We calculated the Poisson's ratio and effective electron mass of 8 crystals of space group C2/m that contain oxygen with PBEsol. The calculations were run in the unnamed code. The results are in the table.

```
crystal,Poisson's ratio,electron mass (mₑ)
LaGa2Ag3O6,0.361,0.396
Lu2Sn2O7,0.357,0.380
GaInCu2O4,0.354,0.463
Ba2Ag2O3,0.345,0.682
Ba2Cu2O3,0.344,0.870
Rb2CuAuO2,0.339,1.038
MgZn4O5,0.314,0.216
Na2HfZnO4,0.274,0.364
```

The highest Poisson's ratio belongs to LaGa2Ag3O6, with 0.361. The lowest Poisson's ratio belongs to Na2HfZnO4, with 0.274. Looking at the Poisson's ratio and the effective electron mass together, we find no clear relation between them.